### Crystals of space group R-3m compared by minimum optical phonon frequency and density

The table lists minimum optical phonon frequency and density for 7 crystals of space group R-3m. All values were calculated with PBE in CP2K 2026.2.

```
crystal  min. optical phonon at Γ (cm⁻¹)  density (g/cm³)
Zn2SeS                           -117.30            5.554
InAg3O2                            25.87            6.436
ScAlBi2                            63.15            7.381
SnP3                               74.51            3.998
SrZrAs2                           106.71            5.382
LiGaS2                            131.78            3.458
Ti2C                              261.96            4.491
```

Crystals with a higher density mostly have a lower minimum optical phonon frequency. The trend is not strict. Not every crystal fits. ScAlBi2 has a higher density than Zn2SeS (7.381 g/cm³ against 5.554 g/cm³), but a higher minimum optical phonon frequency (63.15 cm⁻¹ against -117.30 cm⁻¹).

A minus sign marks an imaginary phonon frequency in this table. Such a mode shows that the structure is not stable in this form.